**Crystals that contain arsenic compared by bulk moduli**

Computed with r2SCAN+rVV10 (VASP): bulk moduli for 8 crystals that contain arsenic. The mean atomic mass needs no calculation, just the formula.

| crystal | bulk modulus (GPa) | mean atomic mass (u) |
|---|---|---|
| TiAs (rock salt) | 128 | 61.39 |
| GaIn3As4 (P-43m) | 63 | 89.23 |
| ZrAs (rock salt) | 129 | 83.07 |
| NiAs2O6 (P-31m) | 186 | 33.84 |
| Ga3AsP2 (P3m1) | 85 | 57.67 |
| InAs (Pa-3) | 59 | 94.87 |
| GaIn3As4 (Pmm2) | 63 | 89.23 |
| In3As2P (I-4m2) | 63 | 87.55 |

A higher bulk modulus usually goes with a lower mean atomic mass. An exception: ZrAs has a higher bulk modulus than Ga3AsP2 (129 GPa, 85 GPa), and still its mean atomic mass is higher (83.07 u, 57.67 u). The highest bulk modulus belongs to NiAs2O6 (186 GPa) and the lowest to InAs (59 GPa). The 4 crystals that contain indium have a mean bulk modulus of 62 GPa, the others 132 GPa.